Notes on crystals of space group Imm2: mean nearest-neighbour distance, density and band gap

The table below covers 8 crystals of space group Imm2. Its columns give the mean nearest-neighbour distance, density and band gap. None of these values was measured. They come from PBEsol calculations in the unnamed code. The mean atomic mass is listed for comparison. It is worked out from the formula alone.

```
crystal,mean nearest-neighbour distance (Å),mean atomic mass (u),density (g/cm³),band gap (eV)
AlIn2As3,2.51,80.2,5.1,0.3
TaWMo2Si4Ge4,2.64,80.0,9.3,0.0
AlIn2Sb3,2.72,103.7,5.3,0.2
HfWMoN3,2.00,83.4,12.6,0.0
AlIn2P3,2.42,58.3,4.1,1.3
Si3Sn3N8,1.90,39.5,6.1,1.5
ZrVMoN3,1.96,46.7,7.5,0.0
W7MoN8,2.15,93.4,15.6,0.0
```

Here is a group series: AlIn2P3 1.3 eV, AlIn2As3 0.3 eV, AlIn2Sb3 0.2 eV. Only one element is swapped, each time for the next one down. The band gap decreases at each step. Compare the band gap with the density. On the whole, a larger band gap comes with a lower density. The tendency does not always hold. For Si3Sn3N8 the band gap is 1.5 eV, for AlIn2As3 it is 0.3 eV. The density of Si3Sn3N8 is 6.1 g/cm³, which is higher than the 5.1 g/cm³ of AlIn2As3. Among the crystals that contain molybdenum, 4 in all, the mean band gap is 0.0 eV. Among the others it is 0.8 eV.